## Films with (100) faces that contain tellurium: minimum direct gap, ionisation energy and electron affinity

In this exercise we look at 6 films with (100) faces that contain tellurium. For each one, the minimum direct gap, ionisation energy and electron affinity were calculated with HSEsol, using VASP. The structures used here were relaxed beforehand with PBE.

| crystal | crystal structure | film | minimum direct gap (eV) | ionisation energy (eV) | electron affinity (eV) |
|---|---|---|---|---|---|
| Na4MgTe2Cl2(100) | I4/mmm | 11.8 Å | 2.60 | 4.838 | 2.710 |
| Cd2HgTe2Se(100) | I-4m2 | 9.2 Å | 1.53 | 5.787 | 4.260 |
| InTe(100) | I4/mcm | 12.9 Å | 0.71 | 5.350 | 4.645 |
| CaHfTeO2(100) | I4mm | 7.6 Å | 1.90 | 3.477 | 1.680 |
| In2TeS(100) | Pmn2_1 | 8.5 Å | 1.82 | 5.919 | 4.100 |
| RbCuTe(100) | P4/nmm | 11.8 Å | 1.44 | 3.522 | 2.096 |

In most rows, the electron affinity is larger when the ionisation energy is higher. This is a tendency rather than a strict rule. An exception appears with In2TeS(100) and InTe(100). Although In2TeS(100) has the higher ionisation energy (5.919 eV against 5.350 eV), its electron affinity of 4.100 eV is smaller than the 4.645 eV of InTe(100). The highest ionisation energy in the table belongs to In2TeS(100) (5.919 eV). The lowest belongs to CaHfTeO2(100) (3.477 eV).